Debye temperature, elastic constant C44 and net spin moment per atom computed for crystals of the Cu3Au type

For this table I ran VASP with PBE on 17 crystals of the Cu3Au type and took their Debye temperature, elastic constant C44 and net spin moment per atom from the output.

| crystal | elastic Debye temperature (K) | C44 (GPa) | net moment per atom (μB) |
|---|---|---|---|
| FeIr3 | 402 | 196.34 | 0.794 |
| Co3Ru | 505 | 167.22 | 0.900 |
| Co3Rh | 453 | 137.58 | 1.479 |
| Co3Pd | 452 | 131.75 | 1.368 |
| MnNi3 | 482 | 130.65 | 1.219 |
| AlNi3 | 502 | 129.47 | 0.180 |
| GaNi3 | 433 | 112.62 | 0.194 |
| VPd3 | 383 | 109.37 | 0.317 |
| Co3Ag | 413 | 104.10 | 1.305 |
| CoPd3 | 336 | 93.72 | 0.789 |
| Ni3Au | 337 | 93.69 | 0.405 |
| Fe3Sn | 364 | 89.61 | 1.744 |
| MnCu3 | 349 | 76.74 | 1.004 |
| FeCu3 | 261 | 41.41 | 0.654 |
| NbNi3 | 279 | 29.24 | 0.166 |
| PrTl3 | 155 | 27.82 | 0.648 |
| GdTl3 | 132 | 21.02 | 1.753 |

I get the largest net spin moment per atom for GdTl3 (1.753 μB) and the smallest net spin moment per atom for NbNi3 (0.166 μB). In this table, net spin moment per atom does not follow elastic constant C44 in any consistent direction.

Split by whether they contain nickel, the crystals give mean net spin moments per atom of 0.433 μB (those 5) and 1.063 μB (the rest). Take MnNi3 and AlNi3: the elastic constant C44 hardly differs (130.65 GPa against 129.47 GPa), while the net spin moment per atom goes from 1.219 μB to 0.180 μB.